**A table of mean nearest-neighbour distance and band gap for sheets that contain lead**

The mean nearest-neighbour distance and band gap of 7 sheets that contain lead fill the table below. None of these numbers is measured. VASP computes them all with r2SCAN.

| crystal | mean nearest-neighbour distance (Å) | band gap (eV) |
|---|---|---|
| PbI2 | 3.256 | 2.94 |
| PbPS3 | 2.224 | 2.46 |
| PbPSe3 | 2.375 | 1.91 |
| Pb8Se5S3 | 2.741 | 1.81 |
| GePb3TeSe2S | 2.724 | 1.45 |
| PbPTe3 | 2.578 | 1.35 |
| ZrHf2PbTe4S4 | 2.665 | 0.00 |

The band gap ranges from 0.00 eV for ZrHf2PbTe4S4 up to 2.94 eV for PbI2. This set of crystals reveals no clear connection between the mean nearest-neighbour distance and the band gap.